None of the values below were measured. The Young's modulus, formation energy and effective hole mass of these 9 crystals that contain germanium were calculated with PBEsol in the unnamed code.

```
crystal      structure  Young's modulus (GPa)  formation energy (eV/atom)  hole mass (mₑ)
SiGeSn2O8         Cmm2                 296.77                       -1.93             1.5
Ge3SnS8             C2                  29.13                       -0.34             0.6
SiGe2SnO8           P1                  39.94                       -1.86             3.7
Si2GeN4         P2_1/m                 266.93                       -0.86             1.1
Si3GeO8           C2/m                 456.77                       -2.51             1.3
Ti4Ni3PtGe4      P-43m                 210.22                       -0.77             0.8
Ti4PdPt3Ge4      P-43m                 164.68                       -0.84             0.7
ZnBeGe2N4          I-4                 292.35                       -0.49             0.5
Ca3GeS            Pnma                  57.08                       -1.19             0.8
```

Looking at formation energy alone, Ge3SnS8 leads with -0.34 eV/atom, and Si3GeO8 trails with -2.51 eV/atom. Where the effective hole mass is larger, the formation energy is mostly lower. The tendency has exceptions, among them SiGe2SnO8 and Si3GeO8. Although the effective hole mass of SiGe2SnO8 is larger, at 3.7 mₑ against 1.3 mₑ, its formation energy is higher: -1.86 eV/atom against -2.51 eV/atom. Among the 3 crystals that contain oxygen, the mean formation energy is -2.10 eV/atom. For all the others it is -0.75 eV/atom.